PET-OMat-S calculations in UPET 0.3.1 give the surface energy and mean nearest-neighbour distance of the 8 films that contain vanadium listed here.

```
crystal        crystal structure    film  surface energy (J/m²)  mean nearest-neighbour distance (Å)
MgVO3(110)                  Cmcm   4.7 Å                  1.209                                1.768
TiVN2(110)                P4/mmm   4.1 Å                  0.940                                2.017
Hf2NbVN4(010)                 Cm   6.2 Å                  2.267                                2.036
ScVC2(11-20)                R-3m   4.6 Å                  2.628                                2.055
Ta2VC3(001)                 Immm  18.6 Å                  2.941                                2.158
VCoSi(010)                  Pnma   7.1 Å                  2.841                                2.312
VFe(110)               CsCl type  12.2 Å                  2.389                                2.428
VMn(110)               CsCl type   6.0 Å                  2.951                                2.450
```

The surface energy mostly rises with the mean nearest-neighbour distance: a larger mean nearest-neighbour distance tends to mean a higher surface energy. Against this tendency, VFe(110) has a larger mean nearest-neighbour distance than Ta2VC3(001) (2.428 Å against 2.158 Å) and yet a lower surface energy (2.389 J/m² against 2.941 J/m²).